**Density and volume per atom of crystals of space group P-3m1, calculated values**

I computed the density and volume per atom for 13 crystals of space group P-3m1 with PBEsol, using Quantum ESPRESSO, and collect the results in the following table. The column of mean atomic mass needs no calculation, since the formula determines it.

```
crystal	density (g/cm³)	mean atomic mass (u)	volume per atom (Å³)
NaLi2F3	2.7	15.64	9.5
MgCu2SiO4	4.8	30.43	10.6
Sc5RuN6	5.3	34.16	10.8
CoPd2Si6	5.6	48.92	14.5
BaSr2Nb3O9	6.2	49.02	13.2
SrMg2As2	3.9	57.21	24.6
Zr2ZnCu3	7.9	73.08	15.3
Hf2TiC3	10.6	73.48	11.5
La2Zn3Ni2Pd2Ge3	8.3	85.17	17.0
Cd5HgSe6	7.6	103.04	22.5
Hf2As2S	8.4	107.78	21.4
Ge2Pb	6.8	117.49	28.5
ScAuTe2	8.3	124.28	24.8
```

Crystals with a higher density mostly have a higher mean atomic mass as well. One counterexample is Hf2TiC3 compared with Ge2Pb. Its density is higher (10.6 g/cm³ versus 6.8 g/cm³), while its mean atomic mass is lower (73.48 u versus 117.49 u). Ge2Pb is less dense than Hf2TiC3 although its atoms are heavier, because they take up more room: 28.5 Å³ per atom against 11.5 Å³.